Calculated densities of crystals that contain zirconium

PBE calculations in VASP 6.6.1 gave the densities listed here for 8 crystals that contain zirconium. The column of mean atomic mass is taken from the formula alone.

| crystal | mean atomic mass (u) | density (g/cm³) |
|---|---|---|
| ZrSi2GeO8 (P3) | 29.0 | 2.5 |
| ZrTi3O8 (I-42m) | 30.2 | 4.8 |
| ZrSi2GeSn2N8 (Pm) | 40.7 | 4.8 |
| Sr2ZrPbO6 (Fm-3m) | 57.0 | 6.3 |
| ZrCrAgTe4 (P2/m) | 108.8 | 6.3 |
| Ba2ZrSnO6 (P4/mmm) | 58.1 | 6.5 |
| Zr5Hf3Si8 (Pm) | 76.0 | 7.2 |
| ZrWN (P4/nmm) | 96.4 | 11.0 |

At the extremes of density stand ZrWN with 11.0 g/cm³ and ZrSi2GeO8 with 2.5 g/cm³. Crystals with a higher density mostly have a higher mean atomic mass as well. Zr5Hf3Si8 goes against this: its density is higher than that of ZrCrAgTe4 (7.2 g/cm³ against 6.3 g/cm³), yet its mean atomic mass is lower (76.0 u against 108.8 u). Although the atoms of ZrCrAgTe4 are heavier, its volume per atom of 28.6 Å³, against 17.5 Å³ for Zr5Hf3Si8, makes it the less dense of the two.